Point defects in crystals that contain oxygen: calculated defect formation energy and maximum shift of a host atom

The table lists the defect formation energy and maximum shift of a host atom of 16 point defects in crystals that contain oxygen, calculated at the SevenNet-l3i5 level with SevenNet.

| crystal | crystal structure | defect | defect formation energy (eV) | max. shift of a host atom (Å) |
|---|---|---|---|---|
| ScTaO4 | Cmmm | Sc vacancy, cell of 23 atoms | 13.54 | 0.60 |
| CaCu2O3 | Pmmn | Ca vacancy, cell of 23 atoms | 6.64 | 0.41 |
| ZrO2 | P2_1/c | H interstitial, cell of 25 atoms | 1.47 | 0.35 |
| K2ZrO3 | Pnma | He interstitial, cell of 25 atoms | 0.39 | 0.32 |
| ZrHfSi2O8 | I-4 | Hf-on-Si antisite (site 1 of 2), cell of 24 atoms | -1.30 | 0.28 |
| HfSiO4 | Cmmm | Si-on-Hf antisite, cell of 24 atoms | 3.51 | 0.25 |
| MgTiO3 | – | Ti-on-Mg antisite, sheet, cell of 30 atoms | -0.24 | 0.19 |
| La2CuO4 | Cmce | Cu vacancy, cell of 27 atoms | 0.76 | 0.19 |
| NaMgBO3 | C2/c | O vacancy (5-fold site), cell of 35 atoms | 6.21 | 0.16 |
| HfTi3O8 | Cmmm | Ti vacancy (site 2 of 2), cell of 23 atoms | 14.55 | 0.16 |
| GaIn3O6 | R3 | In-on-Ga antisite, cell of 40 atoms | 0.70 | 0.15 |
| InGaZnO4 | R3m | Ga-on-Zn antisite, cell of 28 atoms | -0.39 | 0.11 |
| BaSrO2 | C2/m | Ba-on-Sr antisite, −3.6% biaxial strain in the (11-20) plane, cell of 36 atoms | 0.75 | 0.10 |
| MgAlInO4 | Imma | In vacancy, cell of 27 atoms | 7.47 | 0.10 |
| AlGaO3 | R32 | Ga-on-Al antisite, cell of 40 atoms | 3.03 | 0.07 |
| MgZnO2 | P-4m2 | Zn-on-Mg antisite, cell of 32 atoms | 2.33 | 0.02 |

The present results reveal no clear association between defect formation energy and maximum shift of a host atom. For the 4 entries that contain magnesium, the mean maximum shift of a host atom amounts to 0.12 Å, as against 0.25 Å for the rest. All defects are neutral, and their energies refer to the exchange of atoms with the pure elements.